Calculated band gap, electron affinity and ionisation energy for films that contain gallium

The table below lists band gap, electron affinity and ionisation energy for 15 films that contain gallium. All values were calculated with r2SCAN+D3(BJ) in VASP. Before these calculations, the structures were relaxed with PBEsol.

| crystal | crystal structure | film | band gap (eV) | electron affinity (eV) | ionisation energy (eV) |
|---|---|---|---|---|---|
| Al3GaO6(0001) | – | 9 Å, Ga at the surface | 4.6 | 2.072 | 6.7 |
| AlGaO3(100) | – | 12 Å, Al at the surface | 3.9 | 3.281 | 7.1 |
| AlGa2InO6(100) | – | 12 Å, In at the surface | 3.0 | 3.891 | 6.9 |
| Al2Ga2InP5(100) | I-4m2 | 3.9 Å | 2.0 | 3.695 | 5.7 |
| Ga3AsPN(010) | Cm | 7.3 Å | 1.9 | 3.700 | 5.6 |
| GaInS2(100) | Pmn2_1 | 7.5 Å | 1.7 | 4.403 | 6.1 |
| Ga3AsP2(110) | Cmc2_1 | 11.4 Å | 1.6 | 3.850 | 5.5 |
| GaCuSe2(110) | I-42d | 7.9 Å | 1.4 | 3.909 | 5.3 |
| Ga3In2As5(11-20) | R3m | 8.2 Å | 1.3 | 3.865 | 5.2 |
| GaInAs2(010) | Cm | 8.3 Å | 1.3 | 3.857 | 5.2 |
| Ga3SbAs2(100) | I-4m2 | 4.1 Å | 1.2 | 3.827 | 5.0 |
| GaInSb2(11-20) | P3m1 | 8.9 Å | 1.1 | 3.825 | 5.0 |
| Al2GaSb2As(100) | Imm2 | 8.5 Å | 1.1 | 4.094 | 5.2 |
| Al3GaSb4(11-20) | R3m | 8.7 Å | 0.9 | 4.122 | 5.0 |
| AlGaAsN(11-20) | R3m | 7.1 Å | 0.7 | 4.452 | 5.2 |

The band gap of Al3GaO6(0001) is the largest here, 4.6 eV. The band gap of AlGaAsN(11-20) is the smallest, 0.7 eV. Crystals with a larger band gap mostly have a higher ionisation energy as well. It is a tendency, not a strict rule. Compare Ga3SbAs2(100) with AlGaAsN(11-20). Ga3SbAs2(100) has the larger band gap of the two, 1.2 eV against 0.7 eV. Its ionisation energy is still lower, 5.0 eV against 5.2 eV. Averaged over the 3 crystals that contain oxygen, the band gap is 3.8 eV. For the rest it is 1.4 eV.